# Computed band gap and volume per atom for crystals that contain cadmium

We calculated the band gap and volume per atom of 12 crystals that contain cadmium with r2SCAN in VASP, and the results are listed below. We did not calculate the mean atomic mass. It is simply worked out from the chemical formula.

| crystal | band gap (eV) | volume per atom (Å³) | mean atomic mass (u) |
|---|---|---|---|
| Li2CdGe (P-6m2) | 0.0 | 18.7 | 49.7 |
| Al5Cd3 (P2/m) | 0.0 | 18.8 | 59.0 |
| Cd2Pb2Te3Se (Pmmm) | 0.0 | 30.2 | 137.6 |
| Ba3CdO4 (Amm2) | 0.6 | 20.1 | 73.5 |
| CaCd2As2 (P-3m1) | 0.8 | 24.3 | 82.9 |
| Cd2AsP3 (C2) | 0.9 | 23.1 | 65.4 |
| Cd4TeS3 (Pmm2) | 0.9 | 27.6 | 84.2 |
| ZnCd5Te6 (P31m) | 1.3 | 34.1 | 116.1 |
| CdCu2SnTeSe3 (Ama2) | 0.0 | 26.0 | 90.3 |
| ZnCdHg2Te4 (I-42m) | 0.4 | 33.6 | 136.2 |
| Cd4Te3Se (R3m) | 0.8 | 33.6 | 113.9 |
| ZnCdHgS3 (Cm) | 1.1 | 23.5 | 79.1 |

The volume per atom and the mean atomic mass mostly go up together in this table: a larger volume per atom usually comes with a higher mean atomic mass. Not every crystal fits, though. ZnCd5Te6 has a larger volume per atom than Cd2Pb2Te3Se (34.1 Å³ against 30.2 Å³), yet a lower mean atomic mass (116.1 u against 137.6 u). On average, the volume per atom is 30.9 Å³ for the 6 crystals that contain tellurium and 21.4 Å³ for the rest. Of all the crystals in the table, ZnCd5Te6 has the largest volume per atom at 34.1 Å³, while Li2CdGe has the smallest volume per atom at 18.7 Å³.